# Table of density of states near the Fermi level and distance to the site's neighbours for point defects in crystals that contain phosphorus

The following table holds calculated values. It gives the density of states near the Fermi level and distance to the site's neighbours for 9 point defects in crystals that contain phosphorus. The calculations used r2SCAN in VASP.

```
crystal    crystal structure                      defect  DOS within 0.4 eV of the Fermi level (states/eV per atom)  mean distance to neighbours (Å)
Ga6PN5                  P3m1   C-doped, cell of 36 atoms                                                       0.04                            1.953
KSrNbPO6               F-43m  Ta-doped, cell of 40 atoms                                                       0.39                            2.018
AlGaPN                  Pmm2                     12.5% O                                                       0.07                            2.284
CaCuP               P6_3/mmc                      25% Ge                                                       0.18                            2.325
Ga6AsP2N3               P3m1                    16.7% Mg                                                       0.14                            2.461
HfRuP                  P-62m   S-doped, cell of 27 atoms                                                       0.45                            2.616
In2AsP                  R-3m                    14.3% Si                                                       0.43                            2.845
Ti2SbP              P6_3/mmc                    12.5% Cd                                                       0.54                            2.915
ZrOsP                  P-62m                    11.1% Ta                                                       0.35                            2.962
```

The largest distance to the site's neighbours belongs to ZrOsP with 11.1% Ta. The smallest distance to the site's neighbours belongs to C-doped Ga6PN5. Where the distance to the site's neighbours is larger, the density of states near the Fermi level is usually higher too.

Compare Ga6AsP2N3 with 16.7% Mg with Ta-doped KSrNbPO6. The distance to the site's neighbours is larger for Ga6AsP2N3 with 16.7% Mg (2.461 Å against 2.018 Å). The density of states near the Fermi level is lower for Ga6AsP2N3 with 16.7% Mg (0.14 states/eV per atom against 0.39 states/eV per atom). This runs against the tendency. The 3 crystals that contain gallium have a mean distance to the site's neighbours of 2.233 Å. The remaining crystals have a mean of 2.614 Å.